## Comparing lattice parameter a and density across crystals with the zinc-blende structure that contain carbon

Here, 10 crystals with the zinc-blende structure that contain carbon are listed with their lattice parameter a and density. Each value was computed with PET-MAD-S 1.6 in UPET.

```
crystal  a (Å)  density (g/cm³)
WC        4.68           12.671
TaC       4.82           11.463
GeC       4.57            5.895
NbC       4.83            6.170
ZrC       5.09            5.214
SnC       5.05            6.742
MoC       4.68            6.990
HfC       5.02            9.976
SiC       4.36            3.217
TiC       4.72            3.791
```

The lattice parameter a does not show a clear connection to the density here. The lattice parameter a of TaC (4.82 Å) is almost equal to that of NbC (4.83 Å). Yet the density differs clearly, with 11.463 g/cm³ for TaC and 6.170 g/cm³ for NbC.